The table below lists the mean nearest-neighbour distance and surface energy of 7 films with (001) faces. I calculated all values with PET-MAD-S 1.6 in UPET 0.3.1.

<table>
<tr><th>crystal</th><th>crystal structure</th><th>film</th><th>mean nearest-neighbour distance (Å)</th><th>surface energy (J/m²)</th></tr>
<tr><td>HfTa2C3(001)</td><td>Immm</td><td>14.4 Å</td><td>2.2034</td><td>3.87</td></tr>
<tr><td>Fe(001)</td><td>fcc</td><td>13.6 Å</td><td>2.3470</td><td>3.62</td></tr>
<tr><td>TaFeP(001)</td><td>Pnma</td><td>3.4 Å</td><td>2.2913</td><td>2.83</td></tr>
<tr><td>TiMo(001)</td><td>P2_1/m</td><td>5.1 Å</td><td>2.4627</td><td>2.68</td></tr>
<tr><td>Nb(001)</td><td>bcc</td><td>11.6 Å</td><td>2.8094</td><td>2.51</td></tr>
<tr><td>LaTe(001)</td><td>rock salt</td><td>6.4 Å</td><td>3.2338</td><td>0.42</td></tr>
<tr><td>Pb(001)</td><td>fcc</td><td>9.8 Å</td><td>3.3938</td><td>0.33</td></tr>
</table>

In most cases, the crystal with the larger mean nearest-neighbour distance has the lower surface energy. I note an exception in Fe(001) and TaFeP(001): Fe(001) has the larger mean nearest-neighbour distance (2.3470 Å, against 2.2913 Å for TaFeP(001)), while its surface energy of 3.62 J/m² is higher than the 2.83 J/m² of TaFeP(001). The surface energy ranges from 0.33 J/m² for Pb(001) up to 3.87 J/m² for HfTa2C3(001).